Point defects in crystals that contain antimony: density of states near the Fermi level and substitution energy

All of the numbers in the following table come from calculations with r2SCAN+rVV10, run in VASP. They give the density of states near the Fermi level and substitution energy of 6 point defects in crystals that contain antimony.

```
crystal	crystal structure	defect	DOS within 0.4 eV of the Fermi level (states/eV per atom)	substitution energy (eV)
Ge3Sb2Se6	R3m	Si-doped, cell of 33 atoms	0.13	0.108
ScGeSbTe4	R3m	Hg-doped, cell of 28 atoms	0.13	-0.152
Ge2SnSb2Te6	R3m	Cu-doped, cell of 33 atoms	0.16	0.059
AlAgSb2Te5	P3m1	Ge-doped, cell of 36 atoms	0.22	0.682
InGe2SbTe5	P3m1	As-doped, cell of 36 atoms	0.25	0.398
Ge2Sb2Te5	P-3m1	C-doped, cell of 36 atoms	0.25	4.304
```

There is a clear trend between the substitution energy and the density of states near the Fermi level. On the whole, the crystals with a higher substitution energy also show a higher density of states near the Fermi level. Not every pair follows the trend, however. Si-doped Ge3Sb2Se6 has a higher substitution energy than Cu-doped Ge2SnSb2Te6, with 0.108 eV compared with 0.059 eV, but its density of states near the Fermi level of 0.13 states/eV per atom is lower than the 0.16 states/eV per atom of Cu-doped Ge2SnSb2Te6.

We treat every defect as neutral, and the energies assume that atoms are exchanged with the pure elements.